Calculated densities of states near the Fermi level for crystals of three elements

For 15 crystals of three elements, the densities of states near the Fermi level were calculated with revTPSS in VASP. The results are listed in the table below. The structures used here come from an earlier relaxation with LDA. No calculation is involved in the mean atomic mass, which follows from the composition given by the formula.

```
crystal   structure  mean atomic mass (u)  DOS within 0.2 eV of the Fermi level (states/eV per atom)
Ga4AsN3        Pmm2                 49.48                                                       0.09
Sc3InN        Pm-3m                 52.74                                                       0.44
Fe4Si3Pb         R3                 64.35                                                       0.74
Nb2AsP         Imm2                 72.93                                                       0.16
ZrTiN2        P-6m2                 41.78                                                       0.26
IrWO4          Cmmm                 73.34                                                       0.26
FeCoNi         Imm2                 57.82                                                       0.99
Ge2Sn3C        P3m1                 85.57                                                       0.12
Sc3AlN        Pm-3m                 35.17                                                       0.44
ZrTiGe2        Amm2                 71.09                                                       0.41
WSiO4          Cmmm                 45.99                                                       0.22
WMoSi4         C2/m                 65.36                                                       0.08
LaSc3N        Pm-3m                 57.56                                                       1.17
Sc3AuN        Pm-3m                 69.17                                                       1.29
Zn3SiTe        Pmmm                 70.36                                                       0.27
```

The density of states near the Fermi level is highest for Sc3AuN (1.29 states/eV per atom) and lowest for WMoSi4 (0.08 states/eV per atom). In this set of crystals, density of states near the Fermi level and mean atomic mass appear to be unrelated. The 4 crystals that contain scandium have a mean density of states near the Fermi level of 0.83 states/eV per atom. For the others the mean is 0.33 states/eV per atom.